## Point defects in crystals that contain oxygen: maximum gap near the Fermi level, maximum atomic spin moment and distance to the site's neighbours

Listed below are 10 point defects in crystals that contain oxygen with their maximum gap near the Fermi level, maximum atomic spin moment and distance to the site's neighbours, as obtained from HSE06 calculations in the unnamed code.

| crystal | crystal structure | defect | max. gap near the Fermi level (eV) | max. spin moment of an atom (μB) | mean distance to neighbours (Å) |
|---|---|---|---|---|---|
| ScVO4 | I4_1/a | Mn-doped, cell of 24 atoms | 3.180 | 1.7 | 1.6893 |
| SiO2 | I-42d | Zn-doped, cell of 24 atoms | 5.171 | 0.4 | 1.8938 |
| Sr2SnO4 | Cmce | V-doped, cell of 28 atoms | 3.161 | 0.8 | 1.9442 |
| MgAl2O4 | Cmcm | Ni-doped, cell of 70 atoms | 2.713 | 0.9 | 1.9506 |
| TiO2 | Pnma | 6.25% Sb | 2.982 | 0.3 | 1.9747 |
| LiO | P6_3/mmc | Zn-doped, cell of 72 atoms | 3.135 | 0.1 | 2.1318 |
| MgO | rock salt | 6.25% Nb | 4.215 | 1.7 | 2.2163 |
| In2O3 | R-3c | Li-doped, cell of 30 atoms | 1.001 | 0.6 | 2.2211 |
| Cd2SnO4 | Pbam | Ag-doped, cell of 28 atoms | 1.709 | 0.5 | 2.3643 |
| La3NbO7 | Pnma | Sr-doped, cell of 44 atoms | 2.604 | 0.5 | 2.5636 |

The maximum gap near the Fermi level ranges from 1.001 eV for Li-doped In2O3 to 5.171 eV for Zn-doped SiO2. In general, a larger maximum gap near the Fermi level goes with a smaller distance to the site's neighbours in this table, although the relation does not hold for every pair. An exception to this tendency is MgO with 6.25% Nb: its maximum gap near the Fermi level is larger than that of Ni-doped MgAl2O4 (4.215 eV against 2.713 eV), yet its distance to the site's neighbours is larger (2.2163 Å against 1.9506 Å). Although the maximum gap near the Fermi level is almost equal for Mn-doped ScVO4 and Zn-doped LiO, at 3.180 eV and 3.135 eV, the distance to the site's neighbours differs markedly: 1.6893 Å for Mn-doped ScVO4 against 2.1318 Å for Zn-doped LiO.